**Sheets that contain tin: minimum direct gap, energy above the bulk and effective hole mass**

We calculated the minimum direct gap, energy above the bulk and effective hole mass of 16 sheets that contain tin with r2SCAN+D3(BJ), using VASP, and collected the results in the table.

| crystal | form | minimum direct gap (eV) | energy above the bulk (J/m²) | hole mass (mₑ) |
|---|---|---|---|---|
| ZnSn3O4 | single layer | 3.0 | 0.38 | 4.986 |
| PtSn2S6 | single layer | 2.2 | 0.31 | 0.507 |
| Pt2Sn2SeS7 | single layer | 2.2 | 0.31 | 0.604 |
| SnS2 | 5 layers | 2.1 | 0.30 | 2.679 |
| PtSnS4 | single layer | 2.0 | 0.32 | 0.469 |
| MgSn5O6 | 2 layers | 1.9 | 0.46 | 0.984 |
| ZnSn5O6 | 2 layers | 1.9 | 0.45 | 1.333 |
| Hf2SnS6 | 2 layers | 1.9 | 0.32 | 0.433 |
| ZrHfSn2S8 | 2 layers | 1.8 | 0.32 | 0.429 |
| ZrSn2S6 | single layer | 1.8 | 0.29 | 0.406 |
| GeSn3S8 | single layer | 1.6 | 0.29 | 0.432 |
| SnSe2 | 4 layers | 1.3 | 0.31 | 0.447 |
| Sn4Se5S3 | single layer | 1.2 | 0.29 | 0.426 |
| Sn4Se7S | single layer | 1.2 | 0.30 | 0.361 |
| Sn3Se5S | 4 layers | 1.0 | 0.31 | 0.410 |
| ZrSn3Se8 | single layer | 0.5 | 0.31 | 0.407 |

- There is a clear tendency in the table. Crystals whose effective hole mass is larger usually have a minimum direct gap that is larger.
- PtSn2S6 and ZnSn5O6 break the rule: ZnSn5O6 has a larger effective hole mass (1.333 mₑ against 0.507 mₑ) and still a smaller minimum direct gap (1.9 eV against 2.2 eV).
- Take one more pair, Sn4Se5S3 and ZrSn2S6. The effective hole mass is 0.426 mₑ for Sn4Se5S3 and 0.406 mₑ for ZrSn2S6, so Sn4Se5S3 has the larger effective hole mass. Still, the minimum direct gap of Sn4Se5S3 (1.2 eV) is smaller than that of ZrSn2S6 (1.8 eV).
- The 3 crystals that contain oxygen have a mean effective hole mass of 2.434 mₑ, the others one of 0.616 mₑ.
- For ZrSn2S6 the effective hole mass is 0.406 mₑ and the minimum direct gap 1.8 eV. For ZrSn3Se8 these are 0.407 mₑ and 0.5 eV: nearly the same effective hole mass, clearly different minimum direct gap.
- The effective hole mass ranges from 0.361 mₑ for Sn4Se7S up to 4.986 mₑ for ZnSn3O4.